### Ionisation energy, band gap and electron affinity of sheets that contain tellurium

Each row is one of 10 sheets that contain tellurium. The columns give ionisation energy, band gap and electron affinity. Every value was calculated with r2SCAN+rVV10, using VASP. Before these calculations, each structure was relaxed with rev-vdW-DF2.

| crystal | form | ionisation energy (eV) | band gap (eV) | electron affinity (eV) |
|---|---|---|---|---|
| WTe2 | 4 layers | 4.78 | 1.01 | 3.8 |
| PbBi2Te4 | 2 layers | 5.19 | 0.80 | 4.4 |
| FePTe3 | single layer | 5.13 | 0.36 | 4.8 |
| Sb4Te5Se | 2 layers | 4.89 | 0.47 | 4.4 |
| MoTe2 | 3 layers | 4.96 | 0.96 | 4.0 |
| Mo2Te3Se | 2 layers | 4.75 | 0.95 | 3.8 |
| PbSb2Te4 | 2 layers | 4.85 | 0.52 | 4.3 |
| SnBiSbTe4 | 2 layers | 4.88 | 0.56 | 4.3 |
| CrSiTe3 | 2 layers | 5.23 | 0.69 | 4.5 |
| WMoTe4 | 2 layers | 4.90 | 1.07 | 3.8 |

The electron affinity and the ionisation energy tend to rise together. Crystals with a larger electron affinity mostly have a higher ionisation energy. PbSb2Te4 goes against this trend. Its electron affinity is larger than that of WMoTe4, 4.3 eV against 3.8 eV. Yet its ionisation energy is lower, 4.85 eV against 4.90 eV. For ionisation energy, CrSiTe3 leads with 5.23 eV. Mo2Te3Se comes last with 4.75 eV.